Surface energy and mean nearest-neighbour distance computed for a set of films that contain aluminium

We calculated surface energy and mean nearest-neighbour distance for 12 films that contain aluminium. All values come from PET-OMat-S calculations carried out in UPET.

```
crystal,crystal structure,film,surface energy (J/m²),mean nearest-neighbour distance (Å)
Li9Al4(001),C2/m,15.5 Å,0.66,2.701
Al3Cu(010),R-3m,8.4 Å,1.01,2.571
AlGaCu(110),half-Heusler,12.2 Å,1.07,2.499
AlFe(110),CsCl type,6.0 Å,1.96,2.474
AlCo2Ir(010),Immm,4.1 Å,1.92,2.428
AlAs(10-10),wurtzite,3.5 Å,0.53,2.419
AlP(11-20),wurtzite,5.8 Å,0.84,2.341
AlGa2P3(100),Imm2,3.9 Å,0.63,2.309
Cr2AlC(10-10),P6_3/mmc,9.7 Å,2.66,2.122
Sc2AlN3(010),C2/c,13.9 Å,2.41,2.081
AlGaO3(0001),R-3,4.4 Å,1.02,1.826
AlBN2(11-20),P3m1,8.6 Å,0.91,1.596
```

Sorting the crystals by surface energy does not bring any clear order into their mean nearest-neighbour distances. Of all the entries, Cr2AlC(10-10) reaches the highest surface energy and AlAs(10-10) the lowest, with 2.66 J/m² and 0.53 J/m² respectively.